The table lists the change in volume per atom and maximum gap near the Fermi level of 9 point defects in crystals that contain bismuth, calculated with rVV10 in the unnamed code.

| crystal | crystal structure | defect | change in volume (%) | max. gap near the Fermi level (eV) |
|---|---|---|---|---|
| Bi2S2O | Cmme | I-doped, cell of 30 atoms | 3.655 | 0.839 |
| BiSbTe3 | R3m | In-doped, cell of 35 atoms | -0.879 | 0.395 |
| BiI | C2/m | S-doped, cell of 24 atoms | -2.204 | 0.315 |
| GeSnBi4Te8 | C2/m | P-doped, cell of 28 atoms | -2.220 | 0.432 |
| BiS2 | C2/m | Sb-doped, cell of 36 atoms | -0.117 | 0.964 |
| GeBi2Te4 | R-3m | 12.5% Hg | -1.531 | 0.503 |
| Hg3Bi2S2Cl8 | C2/m | 16.7% Pb | -0.113 | 2.547 |
| Bi2Te2S | R-3m | Mg-doped, cell of 35 atoms | -1.977 | 0.357 |
| BiSbTeSe2 | R3m | P-doped, cell of 35 atoms | -1.185 | 0.334 |

Where the maximum gap near the Fermi level is larger, the change in volume per atom is usually larger too. One exception is P-doped GeSnBi4Te8 compared with P-doped BiSbTeSe2: a larger maximum gap near the Fermi level (0.432 eV against 0.334 eV), but a smaller change in volume per atom (-2.220 % against -1.185 %). The change in volume per atom ranges from -2.220 % for P-doped GeSnBi4Te8 to 3.655 % for I-doped Bi2S2O.